Calculations with EAM in LAMMPS give the volume per atom, elastic constant C44 and elastic constant C33 of the 15 crystals that contain copper listed below.

\begin{tabular}{lrrrr}
\hline
crystal & structure & volume per atom (Å³) & C44 (GPa) & C33 (GPa) \\
\hline
Fe2Co5Cu3 & P3m1 & 11.42 & 46 & 293 \\
Co3Cu2Pt3 & R3m & 12.81 & 49 & 290 \\
CoCu2 & I4/mmm & 11.60 & 84 & 162 \\
CoCu & R-3m & 11.44 & 51 & 256 \\
Al3CuAg & P3m1 & 17.17 & 5 & 120 \\
NiCu2Pt & I4/mmm & 11.71 & 90 & 219 \\
AlCo3Cu4 & P3m1 & 11.96 & 31 & 199 \\
Co5CuPt2 & P3m1 & 12.03 & 52 & 286 \\
Fe4CoNi2Cu & P4/mmm & 11.51 & 92 & 158 \\
Co3Ni2Cu3 & P-6m2 & 12.56 & 18 & 278 \\
TiCoNiCu & P4mm & 12.90 & 85 & 150 \\
Co2NiCu3 & P-3m1 & 11.44 & 51 & 258 \\
Ti2Al2Cu & R3m & 16.39 & 24 & 130 \\
Al6CuAg & P4/mmm & 16.13 & 43 & 141 \\
TaAl5CuW & P4/mmm & 16.08 & 44 & 134 \\
\hline
\end{tabular}

As a rule, though not without exceptions, a larger volume per atom goes with a lower elastic constant C33 in this table. Compare Co3Cu2Pt3 with Fe4CoNi2Cu: a larger volume per atom for Co3Cu2Pt3 (12.81 Å³ against 11.51 Å³) comes with a higher elastic constant C33 (290 GPa against 158 GPa). Another exception: Co3Ni2Cu3 has a larger volume per atom than CoCu2 (12.56 Å³ against 11.60 Å³), yet its elastic constant C33 is higher, 278 GPa compared with 162 GPa. Averaged over the 5 crystals that contain aluminium, the volume per atom is 15.55 Å³. For the remaining crystals it is 11.94 Å³.